Below are 13 crystals of two elements, each with its shear modulus and elastic constant C13 as calculated with PET-MAD-S 1.6 in UPET 0.3.1.

```
crystal	shear modulus (GPa)	C13 (GPa)
RbN3 (P4/mmm)	7.15	12.83
SiO2 (rutile)	221.67	186.69
RhW (P4/mmm)	118.87	204.36
TaW6 (I4/mmm)	114.18	144.57
ZrTe (WC type)	56.12	68.75
Ta2C (P-31m)	139.06	183.02
MoH2 (fluorite)	112.81	135.94
TaAs (I4_1md)	92.10	96.07
Ge5Pb3 (P3m1)	6.11	43.59
BeS (wurtzite)	64.28	37.00
HgS (wurtzite)	12.83	39.64
HgTe (wurtzite)	13.92	23.88
WO3 (R-3c)	57.52	36.05
```

The shear modulus ranges from 6.11 GPa for Ge5Pb3 to 221.67 GPa for SiO2. Ranking the crystals by shear modulus and by elastic constant C13 gives broadly similar orders, with a higher shear modulus usually meaning a higher elastic constant C13. Counter to this tendency, the elastic constant C13 of HgTe (23.88 GPa) is lower than that of Ge5Pb3 (43.59 GPa), even though the shear modulus of HgTe is higher (13.92 GPa vs 6.11 GPa).